The substitution energy and density of states near the Fermi level of 7 point defects in crystals that contain boron were computed at the PBE level with CP2K. The table below collects the results.

| crystal | crystal structure | defect | substitution energy (eV) | DOS within 0.4 eV of the Fermi level (states/eV per atom) |
|---|---|---|---|---|
| LaRu3B2 | P6/mmm | C-doped, cell of 36 atoms | 1.0 | 0.710 |
| GaInBAs3 | P3m1 | Sn-doped, cell of 24 atoms | 0.0 | 0.118 |
| YB2 | P6/mmm | N-doped, −1% biaxial strain in the (0001) plane, cell of 24 atoms | 0.2 | 0.301 |
| LaNiBN | P4/nmm | Zn-doped, cell of 32 atoms | 1.2 | 0.430 |
| ScTaB4 | Pmmm | Hf-doped, cell of 24 atoms | -0.1 | 0.144 |
| Zr2BC | R-3m | Nb-doped, cell of 28 atoms | 0.0 | 0.364 |
| FeB4 | Pnnm | Mo-doped, cell of 40 atoms | 0.7 | 0.338 |

A higher density of states near the Fermi level generally went together with a higher substitution energy. Against this tendency, the substitution energy of Nb-doped Zr2BC (0.0 eV) was lower than that of N-doped YB2 (0.2 eV), even though its density of states near the Fermi level was higher (0.364 states/eV per atom against 0.301 states/eV per atom). C-doped LaRu3B2 had the highest density of states near the Fermi level in the table (0.710 states/eV per atom), and Sn-doped GaInBAs3 had the lowest density of states near the Fermi level (0.118 states/eV per atom).